We calculated the density, elastic constant C11 and lattice parameter a of 11 crystals with the Heusler structure that contain antimony using PET-OMat-S as implemented in UPET, and the results are collected in the following table.

| crystal | density (g/cm³) | C11 (GPa) | a (Å) |
|---|---|---|---|
| KNa2Sb | 2.9 | 28 | 7.81 |
| Ca2HgSb | 5.9 | 29 | 7.67 |
| Li2BSb | 4.0 | 37 | 6.22 |
| KLi2Sb | 3.1 | 54 | 7.22 |
| CoAg2Sb | 9.0 | 54 | 6.64 |
| FeNi2Sb | 9.1 | 111 | 6.00 |
| LiPd2Sb | 8.8 | 113 | 6.37 |
| MgNi2Sb | 7.4 | 131 | 6.17 |
| MnNi2Sb | 8.8 | 134 | 6.05 |
| Ni2CuSb | 9.4 | 150 | 5.98 |
| MnCo2Sb | 9.0 | 203 | 6.01 |

The elastic constant C11 is highest for MnCo2Sb (203 GPa) and lowest for KNa2Sb (28 GPa). In general, a larger lattice parameter a goes along with a lower elastic constant C11 in this set. This trend does not hold for every pair, however. Of MgNi2Sb and FeNi2Sb, MgNi2Sb has the larger lattice parameter a (6.17 Å against 6.00 Å), yet its elastic constant C11 (131 GPa) is higher than that of FeNi2Sb (111 GPa). For the 4 crystals that contain nickel, the mean elastic constant C11 amounts to 132 GPa, whereas the other crystals have a mean of 74 GPa. Although FeNi2Sb and MnCo2Sb have nearly the same lattice parameter a (6.00 Å and 6.01 Å), their elastic constants C11 differ clearly, at 111 GPa and 203 GPa.